For 7 point defects in crystals that contain nitrogen, the change in volume per atom, maximum gap near the Fermi level, distance to the site's neighbours and maximum atomic spin moment were calculated at the r2SCAN level using VASP. The results are collected in the following table.

| crystal | crystal structure | defect | change in volume (%) | max. gap near the Fermi level (eV) | mean distance to neighbours (Å) | max. spin moment of an atom (μB) |
|---|---|---|---|---|---|---|
| H4NF | P6_3mc | C-doped, cell of 36 atoms | 7.91 | 3.029 | 1.241 | 0.4 |
| ZrBN2Cl | I-4m2 | O-doped, cell of 25 atoms | 1.03 | 2.756 | 1.301 | 0.3 |
| AlBN2 | Pm | C-doped, cell of 32 atoms | 1.96 | 0.796 | 1.668 | 0.3 |
| AlN | wurtzite | 6.25% C | 1.14 | 3.607 | 1.963 | 0.3 |
| NaNO3 | R-3c | 16.7% F | 4.98 | 2.594 | 2.122 | 0.3 |
| ScAlN2 | P3m1 | Se-doped, cell of 36 atoms | 3.34 | 3.034 | 2.516 | 0.1 |
| SrMg2N2 | P4mm | Si-doped, cell of 40 atoms | 3.64 | 0.480 | 2.717 | 0.2 |

The maximum atomic spin moment and the distance to the site's neighbours tend to run in opposite directions: where the maximum atomic spin moment is larger, the distance to the site's neighbours is usually smaller. Compare Si-doped SrMg2N2 and Se-doped ScAlN2: the maximum atomic spin moment is 0.2 μB for Si-doped SrMg2N2 and 0.1 μB for Se-doped ScAlN2, so Si-doped SrMg2N2 has the larger maximum atomic spin moment. Its distance to the site's neighbours, however, is larger: 2.717 Å against 2.516 Å. Reading down the distance to the site's neighbours column, the largest value is that of Si-doped SrMg2N2, 2.717 Å, and the smallest value is that of C-doped H4NF, 1.241 Å.